The table gives calculated values of the maximum atomic spin moment, maximum shift of a host atom and outward shift of the neighbours for 9 point defects in crystals that contain copper. The calculations were done in VASP 6.6.1 with PBEsol.

| crystal | crystal structure | defect | max. spin moment of an atom (μB) | max. shift of a host atom (Å) | mean outward shift of neighbours (Å) |
|---|---|---|---|---|---|
| CrCuS2 | R3m | S-on-Cu antisite, cell of 28 atoms | 2.783 | 1.014 | 0.15 |
| TiCoCuO4 | Imma | Ti vacancy, cell of 27 atoms | 0.398 | 0.253 | 0.15 |
| InCuSnO4 | Imma | In vacancy, cell of 27 atoms | 0.500 | 0.252 | 0.13 |
| AlCoCu | P3m1 | Co vacancy, cell of 26 atoms | 0.977 | 0.146 | 0.02 |
| AlCuCl4 | P-42c | Cu vacancy, cell of 23 atoms | 0.240 | 0.097 | 0.06 |
| LaCuSeO | P4/nmm | Cu-on-Se antisite, cell of 32 atoms | 0.067 | 0.077 | -0.07 |
| Ni2CuO4 | spinel | Cu vacancy, cell of 27 atoms | 0.003 | 0.067 | 0.07 |
| ScGaCu2O4 | P-3m1 | Cu-on-Sc antisite, cell of 32 atoms | 0.733 | 0.049 | -0.02 |
| NiCu | P4/nmm | Cu-on-Ni antisite, cell of 32 atoms | 0.385 | 0.017 | 0.01 |

When the crystals are compared, those with a larger maximum shift of a host atom usually also show a larger outward shift of the neighbours, though there may be exceptions. The Co vacancy in AlCoCu departs from this tendency: its maximum shift of a host atom is larger than that of the Cu vacancy in Ni2CuO4 (0.146 Å against 0.067 Å), yet its outward shift of the neighbours is smaller (0.02 Å against 0.07 Å).